**Band gaps of crystals of space group C2/m**

The table lists the band gaps of 12 crystals of space group C2/m, calculated with PBEsol in GPAW 26.7.0 with local orbitals. All calculations use structures relaxed earlier with r2SCAN. The mean atomic mass is not calculated but follows from the formula.

| crystal | band gap (eV) | mean atomic mass (u) |
|---|---|---|
| CsRbCu2S4 | 0.80 | 59.21 |
| Mg5Te3Se2 | 0.83 | 66.23 |
| GaIn5Sb6 | 0.00 | 114.53 |
| Pb8TeSe7 | 0.30 | 146.12 |
| In2Ge2O7 | 1.89 | 44.26 |
| Zn5Te3Se2 | 0.00 | 86.76 |
| IrSe2 | 0.00 | 116.72 |
| IrTe2 | 0.00 | 149.14 |
| Ca2TaBiO6 | 2.17 | 56.61 |
| HfTiGe2O8 | 1.25 | 41.63 |
| Ge6TeSe5 | 0.00 | 79.85 |
| SiGe3O8 | 2.13 | 31.16 |

The band gap averages 1.86 eV among the 4 crystals that contain oxygen and 0.24 eV among the others. Crystals with a higher mean atomic mass mostly have a smaller band gap. The tendency fails for Pb8TeSe7 compared with Zn5Te3Se2: mean atomic mass 146.12 u against 86.76 u, yet band gap 0.30 eV against 0.00 eV, so its band gap is larger despite its higher mean atomic mass.

PBEsol usually gives band gaps below the measured values. Calculations of this kind do not show whether all of these crystals can be made. Some exist only on paper.